For 14 crystals of space group P2/m that contain nitrogen, the band gap and formation energy were calculated with PBEsol using CP2K, and the values are given below.

```
crystal    band gap (eV)  formation energy (eV/atom)
Zr5HfN6             0.00                      −2.024
HfTi7N8             0.00                      −2.005
ZrTi7N8             0.00                      −1.979
Ti7MoN8             0.00                      −1.814
Y6ScGaN8            0.19                      −1.678
HfTiNb2N4           0.00                      −1.649
ZrHf2WN4            0.00                      −1.569
YScAl2N4            0.52                      −1.525
YSc2InN4            0.70                      −1.447
Sc2AlGaN4           1.06                      −1.427
Sc2AlInN4           1.38                      −1.285
ScAl2GaN4           1.51                      −1.205
ScAl2InN4           1.80                      −1.064
WMo3N4              0.00                      −0.633
```

Where the formation energy is higher, the band gap is mostly larger too. Against the trend, a higher formation energy is found for WMo3N4 than for YScAl2N4 (−0.633 eV/atom and −1.525 eV/atom), whereas the band gap of WMo3N4 is smaller: 0.00 eV, compared with 0.52 eV. The mean formation energy is −1.862 eV/atom for the 4 crystals that contain titanium and −1.386 eV/atom for all others.

It should be kept in mind that the possibility of making all of these crystals is not shown by such calculations. Some of them exist only on paper.